# Silicon vacancies in crystals that contain germanium: maximum shift of a host atom and density of states near the Fermi level

For this exercise I calculated the maximum shift of a host atom and density of states near the Fermi level of 9 silicon vacancies in crystals that contain germanium with r2SCAN, running VASP, and collected the results in the table below.

\begin{tabular}{lrrrr}
\hline
crystal & crystal structure & defect & max. shift of a host atom (Å) & DOS within 0.4 eV of the Fermi level (states/eV per atom) \\
\hline
Si4GeC & P3m1 & Si vacancy (site 3 of 4), cell of 23 atoms & 0.5 & 0.17 \\
Si5GeC4 & Cm & Si vacancy (site 3 of 5), cell of 29 atoms & 0.4 & 0.20 \\
W3MoSi6Ge2 & Pm & Si vacancy (next to 1 Mo, 5 Si and 4 W), cell of 23 atoms & 0.1 & 0.36 \\
Ti4Si3Ge & Fmmm & Si vacancy (next to 2 Ge, 2 Si and 8 Ti), cell of 31 atoms & 0.1 & 0.64 \\
Si2GeC & R3m & Si vacancy (4-fold site), cell of 27 atoms & 0.4 & 0.08 \\
W3MoSi7Ge & Pmm2 & Si vacancy (site 4 of 5), cell of 23 atoms & 0.1 & 0.33 \\
Pt8Si3Ge & C2/m & Si vacancy (site 2 of 2), cell of 23 atoms & 0.0 & 0.31 \\
W3Si5Ge & Fmm2 & Si vacancy (next to 3 Ge, 2 Si and 5 W), cell of 26 atoms & 0.2 & 0.33 \\
SiGeSn & P3m1 & Si vacancy (next to 3 Ge and 1 Sn), cell of 23 atoms & 0.5 & 0.13 \\
\hline
\end{tabular}

No crystal in the table has a density of states near the Fermi level above that of the Si vacancy in Ti4Si3Ge (0.64 states/eV per atom) or below that of the Si vacancy in Si2GeC (0.08 states/eV per atom). I see a tendency for maximum shift of a host atom and density of states near the Fermi level to move in opposite directions, with some exceptions.

Compare the Si vacancy in Si4GeC with the Si vacancy in Si2GeC: with maximum shift of a host atom values of 0.5 Å and 0.4 Å, the maximum shift of a host atom of the Si vacancy in Si4GeC is larger. Its density of states near the Fermi level, however, is higher, at 0.17 states/eV per atom against 0.08 states/eV per atom. I also find an exception in the Si vacancy in W3MoSi6Ge2 and the Si vacancy in Pt8Si3Ge. With a larger maximum shift of a host atom than the Si vacancy in Pt8Si3Ge (0.1 Å versus 0.0 Å), the Si vacancy in W3MoSi6Ge2 still has a higher density of states near the Fermi level, 0.36 states/eV per atom versus 0.31 states/eV per atom.